**Computed densities of states near the Fermi level for crystals that contain magnesium**

Using Elk with PBEsol+SOC, the densities of states near the Fermi level were calculated for 10 crystals that contain magnesium, and the results are collected below. The structures used here are those obtained from an earlier relaxation with PBEsol. Mean atomic mass is included as a quantity fixed by the formula, independent of the calculations.

| crystal | structure | mean atomic mass (u) | DOS within 0.2 eV of the Fermi level (states/eV per atom) |
|---|---|---|---|
| MgCuSb | half-Heusler | 69.87 | 0.143 |
| MgAgSb | half-Heusler | 84.64 | 0.161 |
| MgAuSb | half-Heusler | 114.35 | 0.175 |
| LiMgSb | half-Heusler | 51.00 | 0.196 |
| MgAg3 | Cu3Au type | 86.98 | 0.286 |
| MgInSb | half-Heusler | 86.96 | 0.352 |
| LiMgIn2 | F-43m | 65.22 | 0.489 |
| MgHgSb | half-Heusler | 115.55 | 0.640 |
| MgPd3 | Cu3Au type | 85.89 | 0.979 |
| MgZr3 | Cu3Au type | 74.49 | 1.039 |

Within this set, the density of states near the Fermi level shows no consistent dependence on the mean atomic mass. Along MgCuSb 0.143 states/eV per atom, MgAgSb 0.161 states/eV per atom, MgAuSb 0.175 states/eV per atom, the density of states near the Fermi level rises consistently as the varying element descends its group.